We calculated the density of states near the Fermi level, defect formation energy and outward shift of the neighbours of 7 point defects in crystals that contain mercury with PBE. The runs were done in the unnamed code. The table shows the results.

| crystal | crystal structure | defect | DOS within 0.4 eV of the Fermi level (states/eV per atom) | defect formation energy (eV) | mean outward shift of neighbours (Å) |
|---|---|---|---|---|---|
| Ti2HgC2 | P4mm | C-on-Hg antisite, cell of 40 atoms | 0.4 | 2.68 | -0.390 |
| Ba2Hg3Pd7O14 | C2/m | O vacancy (site 5 of 5), cell of 25 atoms | 0.3 | 1.56 | -0.254 |
| GaHg2PtPb2 | R-3m | Pt vacancy, cell of 23 atoms | 0.4 | 0.89 | -0.060 |
| FeHgPt2 | P4/mmm | Pt vacancy, cell of 31 atoms | 0.6 | 1.37 | -0.032 |
| MnHg | CsCl type | Hg-on-Mn antisite, cell of 32 atoms | 0.6 | -0.03 | 0.082 |
| Sr3Hg2 | P4/mbm | Sr vacancy (6-fold site), cell of 29 atoms | 0.8 | 1.46 | 0.089 |
| Hg2AsI | R3m | I vacancy, cell of 27 atoms | 0.2 | 1.89 | 0.450 |

The outward shift of the neighbours ranges from -0.390 Å for the C-on-Hg antisite in Ti2HgC2 to 0.450 Å for the I vacancy in Hg2AsI. There is no clear link between the defect formation energy and the outward shift of the neighbours here.